The table below lists the minimum direct gap, ionisation energy and electron affinity of 12 films with (11-20) faces, all calculated with PBE+D3 in GPAW. Before these calculations, all structures were relaxed with PBEsol.

| crystal | crystal structure | film | minimum direct gap (eV) | ionisation energy (eV) | electron affinity (eV) |
|---|---|---|---|---|---|
| GaBSb2(11-20) | P3m1 | 7.9 Å | 0.79 | 4.416 | 3.97 |
| Mg2AsCl(11-20) | R3m | 10.9 Å | 0.75 | 4.544 | 3.80 |
| MgGeN2(11-20) | P3m1 | 8.0 Å | 0.87 | 4.885 | 4.01 |
| GaInSbAs(11-20) | P3m1 | 4.3 Å | 1.42 | 5.184 | 3.76 |
| GaIn2P3(11-20) | P3m1 | 8.1 Å | 1.60 | 5.223 | 3.85 |
| Cd2SnTeSe2(11-20) | P-3m1 | 4.2 Å | 1.49 | 5.255 | 3.85 |
| SiC(11-20) | wurtzite | 6.2 Å, H-capped | 3.40 | 5.301 | 1.90 |
| AlGaInP3(11-20) | P3m1 | 5.9 Å | 0.70 | 5.472 | 4.91 |
| Hg2AsI(11-20) | R3m | 4.5 Å | 2.22 | 5.473 | 3.36 |
| GaInP2(11-20) | P3m1 | 6.0 Å | 1.41 | 5.525 | 4.42 |
| AlP(11-20) | wurtzite | 9.7 Å | 1.98 | 5.689 | 3.79 |
| CdZnS2(11-20) | P3m1 | 3.9 Å | 2.72 | 6.142 | 3.42 |

Of all the crystals in the table, AlGaInP3(11-20) has the largest electron affinity at 4.91 eV, while SiC(11-20) has the smallest electron affinity at 1.90 eV. The minimum direct gap and the electron affinity mostly pull in opposite directions here: a larger minimum direct gap usually comes with a smaller electron affinity. Not every crystal fits, though. GaInP2(11-20) has a larger minimum direct gap than Mg2AsCl(11-20) (1.41 eV against 0.75 eV), yet a larger electron affinity (4.42 eV against 3.80 eV). The mean electron affinity is 4.18 eV among the 5 crystals that contain gallium, compared with 3.45 eV among the rest.